# Crystals of two elements: volume per atom and static permittivity

The values in the following table are the volume per atom and static permittivity of 15 crystals of two elements. I obtained them from PBE+D3 calculations carried out in Quantum ESPRESSO.

\begin{tabular}{lrrr}
\hline
crystal & structure & volume per atom (Å³) & static relative permittivity \\
\hline
AlN & rock salt & 8.3 & 18.79 \\
LiBr & rock salt & 20.1 & 16.14 \\
MgS & rock salt & 17.5 & 15.10 \\
AlSb & zinc blende & 29.6 & 13.17 \\
CaTe & rock salt & 31.8 & 12.64 \\
SrTe & rock salt & 36.9 & 11.57 \\
SrSe & rock salt & 30.4 & 11.47 \\
AlAs & zinc blende & 23.0 & 11.44 \\
GaN & zinc blende & 11.6 & 10.65 \\
Al2O3 & R-3c & 8.7 & 10.61 \\
AlP & wurtzite & 20.5 & 10.33 \\
AlP & zinc blende & 20.5 & 10.32 \\
NaH & rock salt & 13.4 & 9.04 \\
BN & zinc blende & 5.9 & 6.92 \\
LiCl & wurtzite & 20.0 & 4.55 \\
\hline
\end{tabular}

Between static permittivity and volume per atom there is no evident link in these data.